Calculated elastic constant C11 and volume per atom are given below for 10 crystals of space group P3m1 that contain carbon. All values were obtained with PET-OMAD-S using UPET.

```
crystal    C11 (GPa)  volume per atom (Å³)
Ta4VWC6          515                10.472
HfV2CN2          471                 9.608
ZrHf2CN2         438                11.828
Ta2V2CN          416                11.945
MoSi4C5          399                10.795
HfSi4C5          381                11.401
WSiC2            339                11.518
NbWSi2C4         332                11.802
HfTa2SiC4        291                13.464
TaSi3Ge3C        170                18.521
```

As a rule, though not always, a larger volume per atom comes with a lower elastic constant C11. ZrHf2CN2 does not follow this pattern: its volume per atom is larger than that of HfSi4C5 (11.828 Å³ against 11.401 Å³), yet its elastic constant C11 is higher (438 GPa against 381 GPa).